Below are the outward shift of the neighbours and defect formation energy of 8 point defects in crystals that contain hydrogen, all calculated in the unnamed code at the r2SCAN level.

| crystal | crystal structure | defect | mean outward shift of neighbours (Å) | defect formation energy (eV) |
|---|---|---|---|---|
| MgAl2H8 | – | Al vacancy, sheet, cell of 43 atoms | -0.5 | 6.747 |
| LiH3C3N3ClO3 | R3m | O vacancy, cell of 27 atoms | -0.2 | 4.336 |
| ZrHfH4 | Imma | H vacancy (next to 6 H, 3 Hf and 1 Zr), cell of 23 atoms | 0.0 | 0.770 |
| LuHS | P4/nmm | S vacancy, cell of 23 atoms | 0.0 | 4.237 |
| CsSrGa4H4 | P2/m | H vacancy (site 2 of 2), cell of 39 atoms | 0.1 | 0.800 |
| NaLi3H4 | Pm-3m | Li vacancy, cell of 31 atoms | 0.2 | 3.319 |
| ThCu2H2 | P6/mmm | Cu vacancy, cell of 29 atoms | 0.3 | 0.574 |
| AcH2 | fluorite | Ac vacancy, cell of 47 atoms | 0.3 | 1.000 |

The defect formation energy is highest for the Al vacancy in MgAl2H8, at 6.747 eV, and lowest for the Cu vacancy in ThCu2H2, at 0.574 eV. In most pairs of crystals, the one with the larger outward shift of the neighbours has the lower defect formation energy. The Li vacancy in NaLi3H4 goes against this: its outward shift of the neighbours is larger than that of the H vacancy in ZrHfH4 (0.2 Å against 0.0 Å), yet its defect formation energy is higher (3.319 eV against 0.770 eV). The energies given are those of neutral defects, taking atoms from or giving them to the pure elements.